### Crystals of space group Pm that contain oxygen: minimum direct gap, lattice parameter a and density

Unnamed-code calculations with PBE+D3(BJ) gave the minimum direct gap, lattice parameter a and density of the 6 crystals of space group Pm that contain oxygen set out in the table. The mean atomic mass given in the table is simply taken from the formula of each crystal.

\begin{tabular}{lrrrr}
\hline
crystal & minimum direct gap (eV) & a (Å) & mean atomic mass (u) & density (g/cm³) \\
\hline
CrMoO6 & 2.372 & 4.2908 & 30 & 3.4 \\
CrTeO6 & 1.233 & 3.8685 & 34 & 4.0 \\
MgSnO2 & 1.959 & 6.1625 & 44 & 4.3 \\
CrWO6 & 2.487 & 3.9378 & 41 & 4.6 \\
ZnSnO2 & 1.206 & 6.1848 & 54 & 5.4 \\
CdSnO2 & 0.974 & 5.8415 & 66 & 6.3 \\
\hline
\end{tabular}

On the whole, crystals with a larger minimum direct gap have a lower mean atomic mass. The tendency is not without exceptions. Compare MgSnO2 and CrTeO6. Although MgSnO2 has the larger minimum direct gap (1.959 eV, with 1.233 eV for CrTeO6), its mean atomic mass is higher, at 44 u against 34 u. The minimum direct gap is largest for CrWO6 (2.487 eV) and smallest for CdSnO2 (0.974 eV).